For 18 crystals of two elements, minimum direct gaps were calculated with HSE06, using VASP 6.6.1. The results are collected below. The geometries come from a prior relaxation with r2SCAN. The mean atomic masses were not computed but derived from the formulas.

```
crystal  structure  mean atomic mass (u)  minimum direct gap (eV)
V2O5          Pbam                  26.0                      2.6
InF      rock salt                  66.9                      1.6
SnO2        rutile                  50.2                      2.8
Al2Ru         Fddd                  51.7                      1.7
FeF2        rutile                  31.3                      3.9
MgO2          Pa-3                  18.8                      6.4
HgP2        P2_1/c                  87.5                      0.9
InP       wurtzite                  72.9                      1.5
IrSb3         Im-3                 139.4                      0.7
AlSb      P4_2/mnm                  74.4                      1.6
WO3           Cmcm                  58.0                      2.5
InS         I4/mmm                  73.4                      1.0
RuS2          Pa-3                  55.1                      2.2
TlSe        I4/mcm                 141.7                      1.3
CeO2      fluorite                  57.4                      3.7
ZrS2      I4_1/amd                  51.8                      1.6
AlN      rock salt                  20.5                      7.3
CdSb          Pbca                 117.1                      0.8
```

In general, the mean atomic mass decreases as the minimum direct gap increases, though not in every case. WO3 and ZrS2 go against this. WO3 has the larger minimum direct gap (2.5 eV against 1.6 eV), yet its mean atomic mass, 58.0 u, is higher than that of ZrS2, 51.8 u.